This table collects 8 crystals of four elements together with their band gaps. The values come from calculations with rSCAN, run in GPAW. Before these calculations, the crystal structures had been relaxed with a different method, PBE+D3(BJ). You do not need a calculation for the mean atomic mass: it comes straight from the formula.

\begin{tabular}{lrrr}
\hline
crystal & structure & band gap (eV) & mean atomic mass (u) \\
\hline
TaW2MoSe8 & Pmm2 & 0.0 & 106.4 \\
ScPTe2Se2 & P-6m2 & 0.0 & 81.5 \\
W3SnSe5S3 & P3m1 & 0.0 & 96.8 \\
WMoP2Cl2 & P-6m2 & 0.0 & 68.8 \\
GaInSeS & P-6m2 & 1.0 & 73.9 \\
Cu2WSe2S2 & P2 & 1.1 & 76.1 \\
SiGe3C2O4 & C2 & 2.2 & 33.4 \\
Si3GeC2O4 & C2 & 2.9 & 24.5 \\
\hline
\end{tabular}

The mean atomic mass and the band gap tend to move in opposite directions: where the mean atomic mass is higher, the band gap is mostly smaller. Cu2WSe2S2 and WMoP2Cl2 go against this. With 76.1 u, Cu2WSe2S2 has the higher mean atomic mass (for WMoP2Cl2 it is 68.8 u), but the band gap of Cu2WSe2S2, 1.1 eV, is larger than that of WMoP2Cl2, 0.0 eV.